**Films with (001) faces, calculated band gap and electron affinity**

Listed: band gap and electron affinity of 10 films with (001) faces. All values were calculated with HSE06@PBE in GPAW. Prior to these calculations, all structures had been relaxed with PBE.

```
crystal        crystal structure                     film  band gap (eV)  electron affinity (eV)
Ag2SO4(001)                 Fddd                   15.3 Å           2.92                    4.51
Hf5Se2O8(001)                  –  13 Å, Se at the surface           3.36                    3.44
HfNF(001)                    P-1                   15.9 Å           3.20                    2.92
Si2Ge(001)                  C2/m          3.8 Å, H-capped           2.71                    2.69
ZrHfO4(001)               P2_1/c                    5.4 Å           5.23                    2.68
LuN(001)               rock salt                    4.7 Å           1.71                    2.10
ZrO2(001)               I4_1/amd                    8.1 Å           5.19                    1.96
KI(001)                rock salt                   14.4 Å           4.80                    1.62
KBr(001)               rock salt                   16.8 Å           5.25                    1.34
KF(001)                rock salt                   16.3 Å           7.11                    0.68
```

Where the electron affinity is larger, the band gap is mostly smaller. An exception is Hf5Se2O8(001): its electron affinity is larger than that of LuN(001) (3.44 eV against 2.10 eV), yet its band gap is larger (3.36 eV against 1.71 eV). Split by whether they contain potassium, the crystals give mean electron affinities of 1.21 eV (3 crystals) and 2.90 eV (the rest).